I ran PBE calculations in VASP for 18 crystals that contain sodium. The table gives their volume per atom and density. Unlike the other columns, the mean atomic mass is fixed by the formula.

| crystal | structure | volume per atom (Å³) | mean atomic mass (u) | density (g/cm³) |
|---|---|---|---|---|
| NaCu2 | P6/mmm | 15.7 | 50 | 5.3 |
| NaH | Pmmn | 13.9 | 12 | 1.4 |
| KNaBr2 | R-3m | 32.4 | 55 | 2.8 |
| NaTe2 | C222_1 | 33.6 | 93 | 4.6 |
| NaH | P-1 | 14.1 | 12 | 1.4 |
| Rb2NaPt | I4/mmm | 37.6 | 97 | 4.3 |
| NaHgF3 | cubic perovskite | 19.1 | 56 | 4.9 |
| NaTiB4 | P6/mmm | 10.0 | 19 | 3.1 |
| Na4Pd | Pm-3m | 34.8 | 40 | 1.9 |
| NaZr | CsCl type | 24.4 | 57 | 3.9 |
| NaBe2 | cubic Laves | 13.6 | 14 | 1.7 |
| Na2Hg | antifluorite | 33.9 | 82 | 4.0 |
| Na2Sb5 | F-43m | 48.2 | 94 | 3.2 |
| Na3Sc | Cu3Au type | 31.8 | 28 | 1.5 |
| NaAu2Pb2 | I4/mmm | 30.2 | 166 | 9.2 |
| NaIr2 | rutile | 21.4 | 136 | 10.5 |
| Na3Cl2 | Cmmm | 25.3 | 28 | 1.8 |
| NaI | R-3m | 34.8 | 75 | 3.6 |

Crystals with a higher density mostly have a higher mean atomic mass as well. It is a tendency, not a strict rule. NaCu2 is one case that doesn't fit. Its density of 5.3 g/cm³ is higher than the 3.2 g/cm³ of Na2Sb5. Its mean atomic mass of 50 u is lower than the 94 u of Na2Sb5. Na2Sb5 has the heavier atoms, yet it is the less dense of the two. Its atoms take up more room. The volume per atom is 48.2 Å³ for Na2Sb5 and 15.7 Å³ for NaCu2. Density is mean atomic mass over volume per atom, so the larger volume decides it.